For 9 point defects in crystals that contain tantalum, the maximum gap near the Fermi level, maximum atomic spin moment and distance to the site's neighbours were determined by calculation. The method was r2SCAN and the code was the unnamed code.

```
crystal    crystal structure                      defect  max. gap near the Fermi level (eV)  max. spin moment of an atom (μB)  mean distance to neighbours (Å)
Ba2LaTaO6                R-3   P-doped, cell of 30 atoms                                 1.0                              0.52                             2.58
MgTa2O6             P4_2/mnm   P-doped, cell of 36 atoms                                 1.2                              0.47                             2.39
ScTaO4                  P2/c                    12.5% Ir                                 2.1                              0.93                             1.97
Sr4TaAlO8               C2/m                     6.25% N                                 2.1                              0.62                             2.05
LuYTa2O8                  C2                     12.5% N                                 2.7                              0.59                             2.00
TaBiO4                   P-1  Zr-doped, cell of 24 atoms                                 2.8                              0.21                             2.11
Ta2O5                   Cmmm                       10% H                                 2.9                              0.17                             1.92
K3TaO8                 I-42m  Ti-doped, cell of 48 atoms                                 3.1                              0.11                             1.99
YScTa2O8                  P2                     12.5% F                                 3.2                              0.13                             2.23
```

ScTaO4 with 12.5% Ir shows the largest maximum atomic spin moment of the set (0.93 μB). At the other end lies Ti-doped K3TaO8, with 0.11 μB. A larger maximum gap near the Fermi level is, for the most part, accompanied by a smaller maximum atomic spin moment.

ScTaO4 with 12.5% Ir and P-doped Ba2LaTaO6 run counter to this tendency. The maximum gap near the Fermi level of ScTaO4 with 12.5% Ir (2.1 eV) exceeds that of P-doped Ba2LaTaO6 (1.0 eV), whereas the maximum atomic spin moment of ScTaO4 with 12.5% Ir (0.93 μB) is larger than that of P-doped Ba2LaTaO6 (0.52 μB). A second counter-example is provided by LuYTa2O8 with 12.5% N and P-doped MgTa2O6, where LuYTa2O8 with 12.5% N has the larger maximum gap near the Fermi level (2.7 eV and 1.2 eV, respectively) but its maximum atomic spin moment is larger (0.59 μB and 0.47 μB, respectively).